**Computed elastic constant C13, longitudinal speed of sound and basal-plane Drude plasma energy for crystals that contain silicon**

For 11 crystals that contain silicon, the table gives the elastic constant C13, longitudinal speed of sound and basal-plane Drude plasma energy as PBE calculations in VASP yield them.

```
crystal    structure  C13 (GPa)  longitudinal speed of sound (km/s)  basal-plane Drude plasma energy (eV)
WMoSi2Ge2       P4mm       88.2                                6.57                                 2.271
WSiGe           I4mm       92.9                                6.07                                 2.549
TiTaSi2         R-3m      121.9                                5.29                                 4.506
ZrNiRuSi2      I-4m2      125.9                                6.63                                 3.838
HfPtRuSi2      I-4m2      132.7                                5.28                                 4.289
TaSiC2         P-4m2      137.5                                5.98                                 4.965
NbSiC2         P-4m2      141.2                                7.18                                 4.901
TaNbSi          P3m1      142.8                                4.75                                 5.037
ZrNiPtSi2      I-4m2      151.4                                5.41                                 4.081
TaMoSi2         R-3m      154.9                                5.11                                 5.006
MoSiC2         P-4m2      166.3                                7.53                                 5.512
```

Of all entries, MoSiC2 shows the highest basal-plane Drude plasma energy (5.512 eV), while WMoSi2Ge2 shows the lowest (2.271 eV). The table shows a tendency for the elastic constant C13 to increase along with the basal-plane Drude plasma energy. One exception involves TaSiC2 and ZrNiPtSi2. Although TaSiC2 has the higher basal-plane Drude plasma energy, with 4.965 eV against 4.081 eV, its elastic constant C13 of 137.5 GPa is lower than that of ZrNiPtSi2, 151.4 GPa. Averaged over the 3 crystals that contain carbon, the basal-plane Drude plasma energy comes to 5.126 eV, compared with 3.947 eV for the rest.